Distance to the site's neighbours and change in volume per atom across germanium-doped crystals

The rows hold 8 germanium-doped crystals. Their distance to the site's neighbours and change in volume per atom are calculated values, obtained with LDA in GPAW 26.7.0.

| crystal | crystal structure | defect | mean distance to neighbours (Å) | change in volume (%) |
|---|---|---|---|---|
| Ga5InSb3As3 | P3m1 | Ge-doped, cell of 36 atoms | 2.42 | -1.35 |
| GaInAs2 | P-4m2 | Ge-doped, cell of 32 atoms | 2.48 | -0.12 |
| B3SbAs2 | Imm2 | Ge-doped, cell of 30 atoms | 2.08 | 0.00 |
| AlIn2AsP2 | I-4m2 | Ge-doped, cell of 30 atoms | 2.55 | 0.10 |
| GaAlAs2 | P-4m2 | Ge-doped, cell of 32 atoms | 2.41 | 0.24 |
| AlInAsP | R3m | Ge-doped, cell of 28 atoms | 2.47 | 0.25 |
| Al2AsP | P-4m2 | Ge-doped, cell of 32 atoms | 2.42 | 0.32 |
| AlP | zinc blende | Ge-doped, cell of 32 atoms | 2.42 | 0.95 |

Across these rows, distance to the site's neighbours and change in volume per atom vary without a clear pattern. Ge-doped AlIn2AsP2 has the largest distance to the site's neighbours in the table, 2.55 Å. Ge-doped B3SbAs2 has the smallest distance to the site's neighbours, 2.08 Å. In distance to the site's neighbours, Ge-doped Ga5InSb3As3 and Ge-doped GaAlAs2 are close, at 2.42 Å and 2.41 Å. In change in volume per atom they are far apart, at -1.35 % and 0.24 %.